Crystals that contain tantalum: bulk modulus, Poisson's ratio and maximum zone-centre phonon frequency without LO shift

Using UPET and PET-OMAD-S, the bulk modulus, Poisson's ratio and maximum zone-centre phonon frequency without LO shift were calculated for 9 crystals that contain tantalum. The results are tabulated below.

```
crystal     structure  bulk modulus (GPa)  Poisson's ratio  max. phonon at Γ, no LO shift (cm⁻¹)
TaNbN2           Imm2              307.90             0.24                                   555
HfTaC2             Cm              269.12             0.24                                   662
TaWMo2           Cmm2              247.52             0.34                                   243
TaWSi2Ge2        Cmmm              182.20             0.21                                   351
TiTa2NbSi4       Pmm2              166.16             0.32                                   418
HfTaSi4          F222              156.11             0.21                                   392
TiTaSi2Ge2       F222              148.26             0.21                                   371
TaNbBiAs         Imm2              142.82             0.31                                   261
Ba2YTaO6        Fm-3m              142.54             0.27                                   806
```

The maximum zone-centre phonon frequencies without LO shift and bulk moduli listed here do not follow each other in any evident way. The highest bulk modulus in the table belongs to TaNbN2 (307.90 GPa), and the lowest to Ba2YTaO6 (142.54 GPa).